Computed effective hole mass and minimum direct gap of selected crystals of space group Amm2

Here we collect calculated effective hole mass and minimum direct gap for 6 crystals of space group Amm2. The calculations used LDA and were run in GPAW. All structures used here were first relaxed with PBE.

```
crystal,hole mass (mₑ),minimum direct gap (eV)
MgZn2CdO4,0.5,0.636
Sc2Al3InN6,0.6,0.818
Sc2Ga3InN6,0.7,0.732
TaPb2BiO6,0.7,1.935
TiGeO3,0.8,2.350
GeSnO3,1.7,2.018
```

Crystals with a larger minimum direct gap mostly have a larger effective hole mass as well, though this is a tendency and not a strict rule. Compare Sc2Al3InN6 with Sc2Ga3InN6. Although Sc2Al3InN6 has the larger minimum direct gap (0.818 eV versus 0.732 eV), its effective hole mass of 0.6 mₑ is smaller than the 0.7 mₑ of Sc2Ga3InN6.